## Minimum optical phonon frequency, volume per atom, maximum zone-centre phonon frequency without LO shift and density for a set of crystals that contain calcium

For each of 15 crystals that contain calcium, the table lists the minimum optical phonon frequency, volume per atom, maximum zone-centre phonon frequency without LO shift and density. These are computed values, obtained with SevenNet-0 as implemented in SevenNet.

```
crystal	structure	min. optical phonon at Γ (cm⁻¹)	volume per atom (Å³)	max. phonon at Γ, no LO shift (cm⁻¹)	density (g/cm³)
SrCaPd4As4	C2/m	17.9	20.0	185	7.08
CaSnS2	R-3m	-58.9	24.8	261	3.73
Ca2MnFeSi2	P-4m2	135.5	19.5	364	3.51
Ca2Br2O	Cmmm	-46.8	23.6	399	3.61
CaAgOF	P4/nmm	-170.4	14.5	429	5.23
CaRu2PbO6	I-42m	-138.3	12.3	558	7.39
SrCaRu2O6	P4/mmm	-214.0	12.4	637	5.71
SrCaTa2O6	P4/mmm	-81.8	13.3	657	7.33
Ca2ZrTaO6	P4/mmm	-154.3	13.8	688	5.40
Ca2RuSnO6	I4/m	-167.5	12.5	733	5.25
CaTiCuO4	I4mm	-262.8	11.1	747	4.59
Ca2TaFeO6	P4/mmm	-81.3	12.6	748	5.44
Ca2FeSbO6	P4/mmm	-65.4	12.5	749	4.70
CaZr2PbO6	P4mm	-46.1	15.0	768	5.81
Ca2ZrTiO6	P4mm	89.8	14.2	783	3.69
```

On the whole, a higher minimum optical phonon frequency goes together with a larger volume per atom in this table. The tendency does not hold for Ca2FeSbO6 and CaAgOF. With -65.4 cm⁻¹ against -170.4 cm⁻¹, Ca2FeSbO6 has the higher minimum optical phonon frequency, but with 12.5 Å³ against 14.5 Å³, its volume per atom is smaller. Ca2Br2O and CaZr2PbO6 have nearly the same minimum optical phonon frequency (-46.8 cm⁻¹ and -46.1 cm⁻¹) but clearly different volume per atom (23.6 Å³ and 15.0 Å³). The volume per atom ranges from 11.1 Å³ for CaTiCuO4 to 24.8 Å³ for CaSnS2.

Negative entries in the table of phonon frequencies are imaginary frequencies written with a minus sign. Where such an entry appears, the structure is not stable in the form given. Calculations of this kind do not show whether all of these crystals can be made, and some of them exist only on paper.